This table holds the calculated Debye temperature, longitudinal speed of sound and elastic constant C44 of 12 crystals of three elements. The calculations were done in UPET at the PET-OMat-S level.

```
crystal   structure  elastic Debye temperature (K)  longitudinal speed of sound (km/s)  C44 (GPa)
Cr6GaPb        Pm-3                         379.72                               5.206         56
CuAg2O2        R-3m                         236.66                               4.259          9
AlInS3          R3c                         363.05                               5.631         29
Ge4SeS3       Pm-3m                         321.61                               4.653         19
Co2Ni9Pt     P4/mmm                         442.10                               5.560        126
Fe2PI         P-6m2                         242.74                               3.606         12
Hg5Te4S      I4/mmm                         142.39                               2.604         12
Si14SnPb      P-42m                         440.98                               6.440         58
In4AuPd      P4/mmm                         194.17                               3.164         28
V2SeS         P-6m2                         504.21                               6.000        135
NbCrC2        P-6m2                         794.31                               8.771        178
ScTi2N     P6_3/mmc                         460.40                               6.418         29
```

Crystals with a higher Debye temperature mostly have a higher longitudinal speed of sound as well. This does not hold for V2SeS and Si14SnPb. The Debye temperature of V2SeS is higher (504.21 K against 440.98 K), but its longitudinal speed of sound of 6.000 km/s is lower than the 6.440 km/s of Si14SnPb. NbCrC2 has the highest longitudinal speed of sound of all entries (8.771 km/s), while Hg5Te4S has the lowest (2.604 km/s).